**Calculated density of states near the Fermi level and volume per atom of crystals of space group Imm2**

Calculations with CP2K at the PBE+D3 level furnish the density of states near the Fermi level and volume per atom of the 14 crystals of space group Imm2 collected in the following table.

| crystal | DOS within 0.2 eV of the Fermi level (states/eV per atom) | volume per atom (Å³) |
|---|---|---|
| GeSn2Pb3 | 0.2 | 37.50 |
| In2AuSb3 | 0.4 | 33.36 |
| SrAl2In2 | 0.3 | 25.58 |
| CaAl2In2 | 0.3 | 24.52 |
| GePb3C2 | 0.2 | 22.92 |
| Al2Ga3Sb3N2 | 0.2 | 20.73 |
| GeSn3C2 | 0.1 | 20.22 |
| In2B3As5 | 0.0 | 18.91 |
| Ga3As2N | 0.0 | 18.86 |
| Si2Ge3C | 0.1 | 18.15 |
| Al3As2N | 0.0 | 17.98 |
| In2B3P5 | 0.0 | 16.29 |
| SrCuPbO3 | 0.1 | 15.23 |
| Si3GeC2 | 0.1 | 13.16 |

In most cases, the crystal with the larger volume per atom of a given pair is also the one with the higher density of states near the Fermi level. The tendency does not hold for In2B3As5 and SrCuPbO3. Although the volume per atom of In2B3As5 is larger (18.91 Å³ as against 15.23 Å³), its density of states near the Fermi level of 0.0 states/eV per atom is lower than the 0.1 states/eV per atom of SrCuPbO3.